Here we compare 17 crystals that contain barium by their formation energy, mean nearest-neighbour distance and maximum zone-centre phonon frequency without LO shift. Every value comes from a MACE-MPA-0 calculation in MACE.

\begin{tabular}{lrrr}
\hline
crystal & formation energy (eV/atom) & mean nearest-neighbour distance (Å) & max. phonon at Γ, no LO shift (cm⁻¹) \\
\hline
Ba2RuSnO6 (Fm-3m) & -2.05 & 2.2280 & 640.31 \\
Ba2AlSbO6 (Fm-3m) & -2.57 & 2.1727 & 661.84 \\
Ba3SrBr4O2 (Cm) & -2.56 & 2.7816 & 415.85 \\
Ba3CaNb2O9 (P6\_3/mmc) & -3.03 & 2.1828 & 807.75 \\
Ba2SrTi3O9 (Cmmm) & -3.24 & 2.1591 & 732.66 \\
BaIrPbO4 (I4mm) & -1.50 & 2.2017 & 535.12 \\
Ba2Au3Sb3O8 (R32) & -1.15 & 2.2636 & 346.81 \\
BaAl2SnO6 (R3) & -2.54 & 1.9979 & 677.51 \\
BaMg2Hg3O6 (C2/m) & -1.62 & 2.0926 & 653.34 \\
Ba2TiPbO6 (Pmm2) & -2.51 & 2.1698 & 644.18 \\
Ba2NbBiO6 (Amm2) & -2.52 & 2.1660 & 704.62 \\
BaIn2SbP (P6\_3mc) & -0.50 & 2.9122 & 196.86 \\
BaRu2PbO6 (Imm2) & -1.46 & 2.1422 & 539.41 \\
BaCuO2 (Pmma) & -1.68 & 2.1459 & 462.37 \\
Ba2RuSnO6 (P4/mmm) & -2.06 & 2.2247 & 620.53 \\
Ba2YNbO6 (P4/mmm) & -3.08 & 2.2504 & 752.19 \\
Ba2TaSbO6 (R-3) & -2.67 & 2.2031 & 723.56 \\
\hline
\end{tabular}

- Between Ba2SrTi3O9, at -3.24 eV/atom, and BaIn2SbP, at -0.50 eV/atom, lie the formation energies of all the other crystals.
- The table shows an opposing tendency: a higher maximum zone-centre phonon frequency without LO shift usually goes with a lower formation energy.
- With a maximum zone-centre phonon frequency without LO shift of 653.34 cm⁻¹, BaMg2Hg3O6 outranks Ba3SrBr4O2 at 415.85 cm⁻¹. Its formation energy, however, comes out higher: -1.62 eV/atom for BaMg2Hg3O6 against -2.56 eV/atom for Ba3SrBr4O2.
- The 3 crystals that contain niobium have a mean formation energy of -2.88 eV/atom, while the others average -2.01 eV/atom.